# Table of densities of states near the Fermi level for crystals of the Cu3Au type

Calculations with PBEsol+SOC in FLEUR were carried out for 9 crystals of the Cu3Au type, and the resulting densities of states near the Fermi level are collected below. Prior to these calculations, the structures had been relaxed with PBE. Mean atomic masses are given for reference and were obtained from the formulae, not from the calculations.

```json
[
  {"crystal": "Zr3Hf", "mean atomic mass (u)": 113.0, "DOS within 0.2 eV of the Fermi level (states/eV per atom)": 1.497},
  {"crystal": "MgZr3", "mean atomic mass (u)": 74.5, "DOS within 0.2 eV of the Fermi level (states/eV per atom)": 1.103},
  {"crystal": "MgPd3", "mean atomic mass (u)": 85.9, "DOS within 0.2 eV of the Fermi level (states/eV per atom)": 1.003},
  {"crystal": "Zr3Cd", "mean atomic mass (u)": 96.5, "DOS within 0.2 eV of the Fermi level (states/eV per atom)": 0.969},
  {"crystal": "TiRh3", "mean atomic mass (u)": 89.1, "DOS within 0.2 eV of the Fermi level (states/eV per atom)": 0.936},
  {"crystal": "TiZn3", "mean atomic mass (u)": 61.0, "DOS within 0.2 eV of the Fermi level (states/eV per atom)": 0.817},
  {"crystal": "Zr3Al", "mean atomic mass (u)": 75.2, "DOS within 0.2 eV of the Fermi level (states/eV per atom)": 0.754},
  {"crystal": "ScPd3", "mean atomic mass (u)": 91.1, "DOS within 0.2 eV of the Fermi level (states/eV per atom)": 0.662},
  {"crystal": "LaPd3", "mean atomic mass (u)": 114.5, "DOS within 0.2 eV of the Fermi level (states/eV per atom)": 0.253}
]
```

The density of states near the Fermi level is highest for Zr3Hf, with 1.497 states/eV per atom, and lowest for LaPd3, with 0.253 states/eV per atom. No clear relation between the mean atomic mass and the density of states near the Fermi level is found in this table. A similar mean atomic mass does not imply a similar density of states near the Fermi level: Zr3Hf and LaPd3, with 113.0 u and 114.5 u, have a density of states near the Fermi level of 1.497 states/eV per atom and 0.253 states/eV per atom, respectively.